## Mean nearest-neighbour distance, band gap, surface energy and ionisation energy of films that contain aluminium

All values in the table are calculated results: the mean nearest-neighbour distance, band gap, surface energy and ionisation energy of 9 films that contain aluminium, obtained with r2SCAN in VASP 6.6.1.

| crystal | crystal structure | film | mean nearest-neighbour distance (Å) | band gap (eV) | surface energy (J/m²) | ionisation energy (eV) |
|---|---|---|---|---|---|---|
| Al2O3(100) | C2/m | 17.2 Å | 1.78 | 5.2 | 0.807 | 7.11 |
| AlBN2(010) | Cm | 5.3 Å | 1.52 | 2.4 | 1.896 | 5.18 |
| Al2GaB3N6(10-10) | P31m | 4.3 Å | 1.57 | 2.4 | 1.556 | 5.16 |
| AlGaAsP(11-20) | P3m1 | 9.8 Å | 2.37 | 1.7 | 0.771 | 5.55 |
| Al3As2P(100) | I-4m2 | 8.0 Å | 2.38 | 1.5 | 0.906 | 5.73 |
| LuScAlN3(010) | Imm2 | 4.5 Å | 2.10 | 1.5 | 1.001 | 3.45 |
| InAlSb2(11-20) | R3m | 9.0 Å | 2.71 | 1.1 | 0.509 | 4.98 |
| Al2GaIn2P5(11-20) | R3m | 6.0 Å | 2.37 | 0.9 | 0.882 | 5.66 |
| AlGa4Sb2As3(11-20) | R3m | 6.2 Å | 2.51 | 0.4 | 0.638 | 5.15 |

Of all the crystals in the table, Al2O3(100) has the largest band gap (5.2 eV) and AlGa4Sb2As3(11-20) the smallest (0.4 eV). Crystals with a larger band gap mostly have a smaller mean nearest-neighbour distance. Al2O3(100) and AlBN2(010) depart from this pattern. The band gap is larger for Al2O3(100) (5.2 eV) than for AlBN2(010) (2.4 eV), yet the mean nearest-neighbour distance of Al2O3(100), at 1.78 Å, is larger than the 1.52 Å found for AlBN2(010).